## Calculated density and volume per atom of crystals that contain gallium

The table below gives calculated density and volume per atom for 10 crystals that contain gallium, obtained with MACE-MPA-0+D3(BJ) as implemented in MACE. The column giving mean atomic mass is obtained from each formula and is not an outcome of the calculations.

```
crystal     structure  density (g/cm³)  mean atomic mass (u)  volume per atom (Å³)
AlGaO3            R-3            5.237                  28.9                   9.2
ScGaO3       P6_3/mmc            4.840                  32.5                  11.2
Ga3AsP2O12         C2            3.712                  29.9                  13.4
GaInN2             Cm            6.579                  53.1                  13.4
Ca2TaGaN4        P4mm            5.835                  48.4                  13.8
Ga2Ge4O11         P-1            4.006                  35.6                  14.8
LuAlGa2S6          R3            4.627                  53.4                  19.2
AlGa2As2P        Imm2            4.388                  57.9                  21.9
Al3GaSbAs3        R3m            4.287                  62.1                  24.1
Ga2TeSe         P-3m1            5.315                  86.5                  27.0
```

On the whole, mean atomic mass and volume per atom rise together: where the mean atomic mass is higher, the volume per atom tends to be larger as well. GaInN2 and Ga2Ge4O11 go against this tendency. The mean atomic mass of GaInN2 is higher (53.1 u compared with 35.6 u), but its volume per atom, at 13.4 Å³, is smaller than the 14.8 Å³ of Ga2Ge4O11. The largest volume per atom in the table belongs to Ga2TeSe (27.0 Å³), and the smallest to AlGaO3 (9.2 Å³).